Crystals that contain ruthenium: mean nearest-neighbour distance, minimum optical phonon frequency and elastic constant C11

The values of mean nearest-neighbour distance, minimum optical phonon frequency and elastic constant C11 in the table come from SevenNet-l3i5 calculations in SevenNet 0.13.0 on 9 crystals that contain ruthenium.

```json
[
  {"crystal": "Ru4SiGe3 (R3)", "mean nearest-neighbour distance (Å)": 2.430, "min. optical phonon at Γ (cm⁻¹)": 93.1, "C11 (GPa)": 237.0},
  {"crystal": "CoIrRu2Si8 (R3m)", "mean nearest-neighbour distance (Å)": 2.381, "min. optical phonon at Γ (cm⁻¹)": 59.5, "C11 (GPa)": 152.3},
  {"crystal": "CuRu3 (R-3m)", "mean nearest-neighbour distance (Å)": 2.681, "min. optical phonon at Γ (cm⁻¹)": 80.5, "C11 (GPa)": 407.1},
  {"crystal": "AlCoRu (half-Heusler)", "mean nearest-neighbour distance (Å)": 2.469, "min. optical phonon at Γ (cm⁻¹)": 177.4, "C11 (GPa)": 210.0},
  {"crystal": "AlNiIrRu (R3m)", "mean nearest-neighbour distance (Å)": 2.537, "min. optical phonon at Γ (cm⁻¹)": 76.1, "C11 (GPa)": 289.0},
  {"crystal": "PdRu2Si3 (P4mm)", "mean nearest-neighbour distance (Å)": 2.376, "min. optical phonon at Γ (cm⁻¹)": 51.7, "C11 (GPa)": 174.7},
  {"crystal": "AlRu2W (Heusler)", "mean nearest-neighbour distance (Å)": 2.663, "min. optical phonon at Γ (cm⁻¹)": 113.6, "C11 (GPa)": 273.2},
  {"crystal": "KCeRu2O6 (P4/mmm)", "mean nearest-neighbour distance (Å)": 2.121, "min. optical phonon at Γ (cm⁻¹)": -38.0, "C11 (GPa)": 290.3},
  {"crystal": "CoNi2Ru3Si3 (I-4m2)", "mean nearest-neighbour distance (Å)": 2.367, "min. optical phonon at Γ (cm⁻¹)": 34.2, "C11 (GPa)": 261.8}
]
```

The table places AlCoRu at the top in minimum optical phonon frequency, with 177.4 cm⁻¹, and KCeRu2O6 at the bottom, with -38.0 cm⁻¹. Crystals with a higher minimum optical phonon frequency mostly have a larger mean nearest-neighbour distance as well. One exception involves AlCoRu and CuRu3. The minimum optical phonon frequency of AlCoRu is higher (177.4 cm⁻¹ against 80.5 cm⁻¹), but its mean nearest-neighbour distance is smaller (2.469 Å against 2.681 Å). We report imaginary phonon frequencies as negative values in the table. Any such value means that the structure is not stable in this form.